Calculated values of the volume per atom, Fermi velocity and density are reported here for 6 crystals that contain cadmium. All calculations were carried out in CP2K at the LDA level.

```
crystal  structure  volume per atom (Å³)  mean Fermi velocity (×10⁵ m/s)  density (g/cm³)
CdCoB2        Amm2                10.549                            2.99             7.59
Cd2TeSe       R-3m                24.229                            4.97             7.39
ZnCdTe2       R-3m                24.443                            6.05             7.35
CdSe     rock salt                21.900                            4.55             7.26
CdCoTe2        R3m                27.482                            2.77             6.44
CdSnSb2        R3m                33.409                            4.81             5.90
```

Crystals with a higher density tend to have a smaller volume per atom. Against the trend, a higher density is found for Cd2TeSe than for CdSe (7.39 g/cm³ and 7.26 g/cm³), whereas the volume per atom of Cd2TeSe is larger: 24.229 Å³, compared with 21.900 Å³. The highest density in the table is found for CdCoB2 (7.59 g/cm³), the lowest for CdSnSb2 (5.90 g/cm³).